### The work function and density of states near the Fermi level of films with (0001) faces from calculation

Using Quantum ESPRESSO 7.5, I obtained the work function and density of states near the Fermi level of 6 films with (0001) faces at the PBE+D2 level. These calculated values are listed in the table. All calculations start from structures that I relaxed previously with PBEsol.

| crystal | crystal structure | film | work function (eV) | DOS within 0.2 eV of the Fermi level (states/eV per atom) |
|---|---|---|---|---|
| FeCo2(0001) | P-3m1 | 18.2 Å | 5.1 | 1.15 |
| Co(0001) | hcp | 17.8 Å | 5.0 | 0.83 |
| Mn3Ni3Sn2(0001) | – | 8 Å, Ni at the surface | 4.6 | 0.76 |
| Mn3Sn(0001) | – | 8 Å, Mn at the surface | 4.4 | 1.08 |
| Ag(0001) | P6_3/mmc | 11.7 Å | 4.4 | 0.28 |
| V2O3(0001) | R-3c | 9.5 Å | 3.3 | 0.54 |

I find the highest density of states near the Fermi level for FeCo2(0001) (1.15 states/eV per atom) and the lowest density of states near the Fermi level for Ag(0001) (0.28 states/eV per atom). On the whole, the density of states near the Fermi level rises with the work function: where the work function is larger, the density of states near the Fermi level is mostly higher too. The trend breaks down for Mn3Ni3Sn2(0001) relative to Mn3Sn(0001). Its work function is larger, at 4.6 eV against 4.4 eV, but its density of states near the Fermi level is lower, at 0.76 states/eV per atom against 1.08 states/eV per atom.